### Outward shift of the neighbours, defect formation energy and maximum shift of a host atom for a set of point defects in crystals that contain indium

Using PBEsol in VASP 6.6.1, we obtained the outward shift of the neighbours, defect formation energy and maximum shift of a host atom of 17 point defects in crystals that contain indium. The table shows them.

| crystal | crystal structure | defect | mean outward shift of neighbours (Å) | defect formation energy (eV) | max. shift of a host atom (Å) |
|---|---|---|---|---|---|
| In2CdSe4 | P-42m | Cd vacancy, cell of 27 atoms | -0.574 | 2.671 | 0.766 |
| GaInAsN | P3m1 | N-on-As antisite (next to 3 Ga and 1 In), cell of 36 atoms | -0.374 | -0.320 | 0.668 |
| In4AsP3 | Amm2 | In vacancy (next to 1 As and 3 P), cell of 31 atoms | -0.321 | 3.859 | 0.569 |
| Ga2In5P7 | Imm2 | P vacancy (site 1 of 4), cell of 27 atoms | -0.171 | 2.542 | 0.496 |
| ScInN2 | P4/mmm | N-on-In antisite, cell of 32 atoms | -0.007 | 4.123 | 0.466 |
| GaInAsP | I2_12_12_1 | Ga vacancy, cell of 31 atoms | -0.242 | 3.491 | 0.393 |
| InAlN2 | I-42d | Al-on-In antisite, cell of 32 atoms | -0.191 | -2.470 | 0.194 |
| Ga2InN3 | P3m1 | N vacancy (site 3 of 6), cell of 35 atoms | -0.085 | 1.444 | 0.175 |
| Al2Ga3InN6 | P3m1 | In-on-Ga antisite (site 2 of 3), cell of 36 atoms | 0.156 | 1.463 | 0.158 |
| AlInBiAs | Pmm2 | In-on-Al antisite, cell of 32 atoms | 0.140 | 0.153 | 0.152 |
| GaIn2As3 | P3m1 | Ga-on-In antisite (site 2 of 2), cell of 24 atoms | -0.127 | -0.206 | 0.144 |
| AlInAs2 | P-4m2 | In-on-Al antisite, cell of 32 atoms | 0.140 | 0.483 | 0.141 |
| Al3In3Sb5As | Pm | In-on-Sb antisite (site 2 of 5), cell of 24 atoms | -0.018 | 1.159 | 0.118 |
| In2TeSe | R-3m | Te-on-In antisite, cell of 28 atoms | 0.086 | 0.905 | 0.116 |
| Sc2InNi2 | P4/mbm | Ni vacancy, cell of 29 atoms | -0.004 | 0.879 | 0.087 |
| Ga2InSbN2 | Imm2 | Sb-on-In antisite, cell of 30 atoms | 0.009 | 0.365 | 0.087 |
| Sc3In2N5 | C2/m | In-on-Sc antisite (site 2 of 2), cell of 30 atoms | 0.044 | 4.496 | 0.055 |

The maximum shift of a host atom ranges from 0.055 Å for the In-on-Sc antisite in Sc3In2N5 to 0.766 Å for the Cd vacancy in In2CdSe4. A trend links the two properties. When the maximum shift of a host atom is larger, the outward shift of the neighbours is usually smaller. An exception is the In-on-Ga antisite in Al2Ga3InN6. Its maximum shift of a host atom of 0.158 Å is larger than the 0.087 Å of the Ni vacancy in Sc2InNi2. Its outward shift of the neighbours of 0.156 Å is larger than the -0.004 Å of the Ni vacancy in Sc2InNi2. The 3 crystals that contain phosphorus have a mean maximum shift of a host atom of 0.486 Å. The others have a mean of 0.238 Å. Only neutral defects are considered. The pure elements serve as the reservoirs for exchanged atoms.